Computed values of the birefringence, static permittivity and volume per atom are given for 10 crystals of space group I-4. We used r2SCAN within the unnamed code.

| crystal | birefringence, extraordinary less ordinary index | static relative permittivity | volume per atom (Å³) |
|---|---|---|---|
| YV2InO8 | -0.11 | 17.89 | 11.369 |
| Mg2SiGeN4 | 0.07 | 8.56 | 11.124 |
| AlAgSiSe4 | -0.05 | 8.52 | 24.759 |
| GeSnS4 | 0.06 | 8.31 | 26.521 |
| LiCdAgSiS4 | -0.06 | 8.19 | 21.341 |
| LiGaSiSe4 | 0.05 | 8.04 | 24.860 |
| Li2CuPS4 | 0.14 | 7.61 | 18.626 |
| LiSiBO4 | 0.01 | 5.92 | 9.403 |
| GaPO4 | 0.01 | 4.45 | 14.869 |
| AlPO4 | 0.00 | 3.66 | 15.366 |

Knowing the volume per atom of a crystal here does not indicate its birefringence in any clear way.